I calculated the lattice parameter a, formation energy and minimum direct gap of 13 crystals of space group P-3m1 that contain tellurium with PBE, running VASP, and set out the values in the table below.

| crystal | a (Å) | formation energy (eV/atom) | minimum direct gap (eV) |
|---|---|---|---|
| La2TeS2 | 4.74 | −2.0460 | 2.166 |
| CdPb2Te3 | 4.55 | −0.3613 | 0.814 |
| Pb3Te2S | 4.51 | −0.4363 | 0.735 |
| CdPb2Te2Se | 4.46 | −0.4170 | 0.710 |
| Pb3Te2Se | 4.56 | −0.4596 | 0.696 |
| CdSnPb4Te6 | 4.57 | −0.3668 | 0.662 |
| MgSnPb4Te6 | 4.55 | −0.4481 | 0.645 |
| Ge2PbTe3 | 4.36 | −0.1671 | 0.592 |
| Pb3TeSe2 | 4.48 | −0.5121 | 0.579 |
| ZnSnPb4Te6 | 4.52 | −0.3290 | 0.498 |
| Ge3Te2S | 4.12 | −0.0884 | 0.375 |
| Ge2SnTe3 | 4.34 | −0.1393 | 0.305 |
| GeSn2Te3 | 4.43 | −0.2099 | 0.145 |

The minimum direct gap ranges from 0.145 eV for GeSn2Te3 to 2.166 eV for La2TeS2. A larger lattice parameter a goes, in most cases, with a larger minimum direct gap. Consider CdSnPb4Te6 and Pb3Te2S. The lattice parameter a is 4.57 Å for CdSnPb4Te6 and 4.51 Å for Pb3Te2S, so CdSnPb4Te6 has the larger lattice parameter a. Its minimum direct gap, however, is smaller: 0.662 eV, as against 0.735 eV. Among the crystals that contain sulfur, of which there are 3, the minimum direct gap averages 1.092 eV, while among the rest it averages 0.565 eV.